Calculated values of surface energy, mean nearest-neighbour distance and work function are given for 14 films with (010) faces. All calculations were carried out in VASP at the PBEsol level.

```
crystal	crystal structure	film	surface energy (J/m²)	mean nearest-neighbour distance (Å)	work function (eV)
FeCoB(010)	Ima2	7.5 Å	3.6	2.02	4.0
W2Mo3(010)	Fmmm	8.9 Å	3.3	2.65	4.8
TiCo2MoSi2(010)	Pmc2_1	20.6 Å	3.1	2.34	4.1
TaW2Mo3(010)	Cmm2	4.5 Å	3.1	2.57	4.7
TaNbP2(010)	Pc	14.1 Å	2.6	2.47	4.1
Hf3Ti2C5(010)	Immm	4.5 Å	2.0	2.14	3.4
TiAl4W(010)	Amm2	7.6 Å	1.9	2.67	4.4
ZrNi(010)	Cmcm	9.9 Å	1.7	2.60	3.7
PdPtSi(010)	C2/m	3.9 Å	1.6	2.39	5.2
Pd3P(010)	Pnma	3.7 Å	1.6	2.29	4.7
NiPtSiGe(010)	P2_1/m	3.5 Å	1.3	2.27	4.5
ReSb4(010)	P-1	12.9 Å	0.6	2.62	4.5
Ca2In(010)	Pnma	5.3 Å	0.6	3.22	2.9
CsRb(010)	P2_1/m	16.8 Å	0.1	4.94	2.2
```

The smallest work function was calculated for CsRb(010), 2.2 eV, whereas PdPtSi(010) reaches the largest work function in the set, 5.2 eV. No tendency linking the work function to the surface energy could be identified from these data.